**A comparison of maximum gap near the Fermi level and distance to the site's neighbours among point defects in crystals that contain zinc**

The entries of the following table give the maximum gap near the Fermi level and distance to the site's neighbours of 13 point defects in crystals that contain zinc, as computed with PBE in VASP.

| crystal | crystal structure | defect | max. gap near the Fermi level (eV) | mean distance to neighbours (Å) |
|---|---|---|---|---|
| ZnGa2Te4 | I-4 | Pb-doped, cell of 35 atoms | 0.7 | 3.01 |
| ZnCdTe2 | R3m | 25% Mn | 0.6 | 2.75 |
| Mg2Zn2HgTe5 | R3m | Li-doped, cell of 30 atoms | 0.7 | 2.71 |
| ZnTe | zinc blende | Cu-doped, cell of 32 atoms | 1.0 | 2.59 |
| ZnCd2SeS2 | Imm2 | 10% In | 0.7 | 2.57 |
| MgZn2O3 | Cmc2_1 | Br-doped, cell of 24 atoms | 1.2 | 2.49 |
| Zn2SeS | P-4m2 | 12.5% Al, +0.5% biaxial strain in the (001) plane | 1.4 | 2.41 |
| ZnS | P6_3mc | 6.25% P | 1.7 | 2.33 |
| MgZn2CdS4 | R3m | Al-doped, cell of 32 atoms | 1.6 | 2.33 |
| Cu2ZnSnS4 | I-42m | Al-doped, cell of 32 atoms | 0.3 | 2.29 |
| ZnGeO3 | R-3 | 25% B | 1.8 | 2.10 |
| MgZn5O6 | P3m1 | Cu-doped, cell of 36 atoms | 0.2 | 2.01 |
| MgZnO2 | Pmn2_1 | Fe-doped, cell of 32 atoms | 1.0 | 2.01 |

The distance to the site's neighbours and the maximum gap near the Fermi level do not appear to be related in any consistent way for these crystals. The maximum gap near the Fermi level ranges from 0.2 eV for Cu-doped MgZn5O6 to 1.8 eV for ZnGeO3 with 25% B.